The density of states near the Fermi level and density below were calculated for 8 crystals that contain oxygen with vdW-DF-C09, using SIESTA 5.4.2.

```
crystal           structure  DOS within 0.2 eV of the Fermi level (states/eV per atom)  density (g/cm³)
Sr2TiTaO6            P4/mmm                                                       0.20            6.633
CdCuO2               P4/mmm                                                       0.20            7.562
ZrNbPb2O6              P4mm                                                       0.40            8.340
ZnCu2WO4             P4/mmm                                                       0.47            9.041
RuO2                 rutile                                                       0.55            7.080
In2O                  Pn-3m                                                       0.56            6.119
SrRuO3                 Cmcm                                                       0.59            6.569
SrCoO3     cubic perovskite                                                       0.67            5.968
```

Density barely separates Sr2TiTaO6 from SrRuO3 (6.633 g/cm³, 6.569 g/cm³). Density of states near the Fermi level does: 0.20 states/eV per atom against 0.59 states/eV per atom. As density rises, density of states near the Fermi level mostly falls. Against this tendency, the density of ZnCu2WO4 exceeds that of Sr2TiTaO6 (9.041 g/cm³ against 6.633 g/cm³), while its density of states near the Fermi level is higher: 0.47 states/eV per atom against 0.20 states/eV per atom.